## Crystals that contain silicon: calculated minimum direct gaps

Calculations with HSE06@PBE in GPAW 26.7.0 were carried out for 10 crystals that contain silicon, and the resulting minimum direct gaps are collected below. The crystal structures had been relaxed beforehand with LDA. Mean atomic masses were determined from the formulae and are not outputs of the calculations.

```json
[
  {"crystal": "Si3Ge", "structure": "P-4m2", "mean atomic mass (u)": 39.22, "minimum direct gap (eV)": 1.2},
  {"crystal": "SnSiO4", "structure": "P-42_1m", "mean atomic mass (u)": 35.13, "minimum direct gap (eV)": 4.2},
  {"crystal": "Zr3Si3N8", "structure": "R3", "mean atomic mass (u)": 33.57, "minimum direct gap (eV)": 3.9},
  {"crystal": "HfSi3O8", "structure": "R3m", "mean atomic mass (u)": 32.56, "minimum direct gap (eV)": 6.2},
  {"crystal": "ZrSiO4", "structure": "Amm2", "mean atomic mass (u)": 30.55, "minimum direct gap (eV)": 6.5},
  {"crystal": "ZrSiO4", "structure": "I4_1md", "mean atomic mass (u)": 30.55, "minimum direct gap (eV)": 5.1},
  {"crystal": "ZrSiO4", "structure": "I4_1/amd", "mean atomic mass (u)": 30.55, "minimum direct gap (eV)": 7.4},
  {"crystal": "SiGeN2O", "structure": "Cc", "mean atomic mass (u)": 28.95, "minimum direct gap (eV)": 5.5},
  {"crystal": "Si2GeO6", "structure": "C2", "mean atomic mass (u)": 24.98, "minimum direct gap (eV)": 7.0},
  {"crystal": "MgSiO3", "structure": "Pbcn", "mean atomic mass (u)": 20.08, "minimum direct gap (eV)": 6.8}
]
```

A larger minimum direct gap mostly goes with a lower mean atomic mass. An exception is seen for HfSi3O8 and ZrSiO4 (I4_1md): HfSi3O8 has the larger minimum direct gap of the two (6.2 eV against 5.1 eV), yet its mean atomic mass is higher (32.56 u against 30.55 u). The minimum direct gap is largest for ZrSiO4 (I4_1/amd), with 7.4 eV, and smallest for Si3Ge, with 1.2 eV.